Comparing ionisation energy and minimum direct gap across films that contain antimony

In this section we compare 7 films that contain antimony. With PBEsol+D3(BJ) in SIESTA 5.4.2, we calculate their ionisation energy and minimum direct gap, which the table lists. Before these calculations, we relax the crystal structures with r2SCAN.

| crystal | crystal structure | film | ionisation energy (eV) | minimum direct gap (eV) |
|---|---|---|---|---|
| Al2GaInSb2P2(010) | Cm | 4.1 Å | 5.22 | 1.73 |
| InCdSbS(11-20) | R3m | 8.8 Å | 5.06 | 1.30 |
| In5Sb2P3(100) | Imm2 | 8.6 Å | 4.85 | 1.14 |
| Al2InSb3(100) | Imm2 | 8.9 Å | 4.70 | 1.00 |
| In5Sb2AsP2(11-20) | R3m | 8.7 Å | 4.81 | 0.97 |
| AlIn2Sb3(100) | I-4m2 | 9.1 Å | 4.57 | 0.88 |
| Ga2InSb3(100) | I-4m2 | 4.4 Å | 4.70 | 0.83 |

At 1.73 eV, the minimum direct gap of Al2GaInSb2P2(010) is the largest minimum direct gap in the table. The smallest minimum direct gap belongs to Ga2InSb3(100), with 0.83 eV. The ionisation energy and the minimum direct gap mostly rise together: a higher ionisation energy usually comes with a larger minimum direct gap. In5Sb2AsP2(11-20) does not follow this trend. Its ionisation energy is higher than that of Al2InSb3(100) (4.81 eV against 4.70 eV), but its minimum direct gap is smaller (0.97 eV against 1.00 eV). Averaged over the 3 crystals that contain phosphorus, the minimum direct gap is 1.28 eV. For the remaining crystals, the mean is 1.00 eV.